Calculated density and mean nearest-neighbour distance, crystals of space group Pnma

Below: density and mean nearest-neighbour distance for 9 crystals of space group Pnma, as calculated with SevenNet-0 in SevenNet 0.13.0. The column for mean atomic mass came from the chemical formula alone, not from any calculation.

| crystal | mean atomic mass (u) | density (g/cm³) | mean nearest-neighbour distance (Å) |
|---|---|---|---|
| LiHgPO4 | 43.2 | 5.682 | 1.7461 |
| LiCdPO4 | 30.6 | 4.211 | 1.7387 |
| LiZnPO4 | 23.9 | 3.768 | 1.7092 |
| MoGe2 | 80.4 | 8.277 | 2.6114 |
| ZrRuP | 74.4 | 7.978 | 2.5310 |
| SrF2 | 41.9 | 4.520 | 2.4917 |
| NbMnP | 59.6 | 7.478 | 2.3996 |
| CoP | 45.0 | 6.494 | 2.2287 |
| CoRhAs | 78.9 | 9.908 | 2.3545 |

At the top of the range for mean nearest-neighbour distance stood MoGe2 with 2.6114 Å, and at the bottom stood LiZnPO4 with 1.7092 Å. In most cases, a crystal with a higher mean atomic mass also showed a larger mean nearest-neighbour distance. Against this tendency, the mean nearest-neighbour distance of CoP (2.2287 Å) was smaller than that of SrF2 (2.4917 Å), even though CoP had the higher mean atomic mass (45.0 u against 41.9 u). The mean nearest-neighbour distance increased steadily down the group: LiZnPO4 1.7092 Å, LiCdPO4 1.7387 Å, LiHgPO4 1.7461 Å.